Calculated band gap and minimum optical phonon frequency for crystals of space group R-3m

The table below covers 15 crystals of space group R-3m and gives the band gap and minimum optical phonon frequency of each. PBE+D3(BJ) calculations in the unnamed code supply every value.

\begin{tabular}{lrr}
\hline
crystal & band gap (eV) & min. optical phonon at Γ (cm⁻¹) \\
\hline
AlCuS2 & 1.41 & 90.1 \\
GaS & 1.49 & 71.1 \\
AlCuSe2 & 0.98 & 69.5 \\
Sb2S3 & 0.22 & 55.8 \\
Sb2Se3 & 0.00 & 54.5 \\
Sb2Te3 & 0.00 & 51.9 \\
Sb2Te2Se & 0.00 & 49.1 \\
Bi3SbS6 & 0.39 & 45.6 \\
Bi3SbTe6 & 0.16 & 35.3 \\
MnPbI4 & 1.33 & 16.7 \\
ZnPbI4 & 1.39 & 15.9 \\
HgPbI4 & 1.18 & 14.8 \\
Ta2Mo2O11 & 2.67 & 14.3 \\
SnSb2O4 & 0.00 & -163.8 \\
V2Mo2O11 & 0.74 & -461.3 \\
\hline
\end{tabular}

Knowing the band gap of a crystal here tells little about its minimum optical phonon frequency. For the 3 crystals that contain oxygen, the minimum optical phonon frequency averages -203.6 cm⁻¹, compared with 47.5 cm⁻¹ for the rest. V2Mo2O11 shows the lowest minimum optical phonon frequency (-461.3 cm⁻¹), while AlCuS2 shows the highest (90.1 cm⁻¹).

A negative value in the phonon table marks an imaginary frequency, and an imaginary frequency shows that the structure is not stable in this form.